**Results table: Poisson's ratio, bulk modulus and elastic constant C11 of crystals of space group R-3m that contain tellurium**

Below are 8 crystals of space group R-3m that contain tellurium with their Poisson's ratio, bulk modulus and elastic constant C11, as calculated using UPET 0.3.1 with PET-OMAD-S.

| crystal | Poisson's ratio | bulk modulus (GPa) | C11 (GPa) |
|---|---|---|---|
| CsBiTe2 | 0.281 | 22.85 | 37 |
| LiGaTe2 | 0.278 | 37.43 | 69 |
| CdPb3Te4 | 0.330 | 42.56 | 62 |
| Pb2TeS | 0.292 | 47.99 | 77 |
| ZnPbTe2 | 0.339 | 49.40 | 67 |
| GeBiTe2 | 0.344 | 51.91 | 72 |
| Mg8Te3Se4S | 0.239 | 58.67 | 106 |
| AlAuTe2 | 0.362 | 80.48 | 116 |

By and large, bulk modulus increases along with elastic constant C11 across these crystals. One exception: LiGaTe2 has the higher elastic constant C11 (69 GPa against 62 GPa for CdPb3Te4), yet its bulk modulus (37.43 GPa) is lower than that of CdPb3Te4 (42.56 GPa). Of all entries, AlAuTe2 has the highest elastic constant C11 at 116 GPa, while CsBiTe2 has the lowest at 37 GPa.